This table collects defect formation energy, outward shift of the neighbours and maximum shift of a host atom for 9 point defects in crystals that contain zinc, each calculated with MACE-MPA-0+D3(BJ) in MACE.

```
crystal      crystal structure                                                     defect  defect formation energy (eV)  mean outward shift of neighbours (Å)  max. shift of a host atom (Å)
Zn3Cd2PbSe6                 Cm                 Cd vacancy (site 1 of 2), cell of 35 atoms                           1.9                                 −0.29                           0.40
MgZnCdO3                    Cm  O vacancy (next to 2 Cd, 1 Mg and 1 Zn), cell of 35 atoms                           3.6                                 −0.15                           0.39
Zn2In2S5                     –          Zn vacancy (site 2 of 2), sheet, cell of 35 atoms                           1.0                                 −0.13                           0.21
ZnCdC2O6                   R-3                                O vacancy, cell of 39 atoms                           4.8                                 −0.13                           0.42
Mg3Zn2O5                  C2/m        O vacancy (next to 2 Mg and 4 Zn), cell of 29 atoms                           5.5                                 −0.10                           0.18
Mg2Zn3CdTe6               P3m1                 Zn vacancy (site 1 of 3), cell of 35 atoms                           2.2                                 −0.09                           0.15
Zn2SeS                     R3m        Zn vacancy (next to 3 S and 1 Se), cell of 27 atoms                           3.1                                 −0.09                           0.21
CdZnS2                    P3m1                               Zn vacancy, cell of 35 atoms                           3.0                                 −0.06                           0.23
TiZn                 CsCl type                        Zn-on-Ti antisite, cell of 32 atoms                           0.8                                 −0.02                           0.05
```

Crystals with a larger maximum shift of a host atom mostly have a smaller outward shift of the neighbours. The Zn vacancy in CdZnS2 and the O vacancy in Mg3Zn2O5 go against this: the Zn vacancy in CdZnS2 has the larger maximum shift of a host atom of the two (0.23 Å against 0.18 Å), yet its outward shift of the neighbours is larger, −0.06 Å against −0.10 Å. The energies assume neutral defects and atoms exchanged with the pure elements.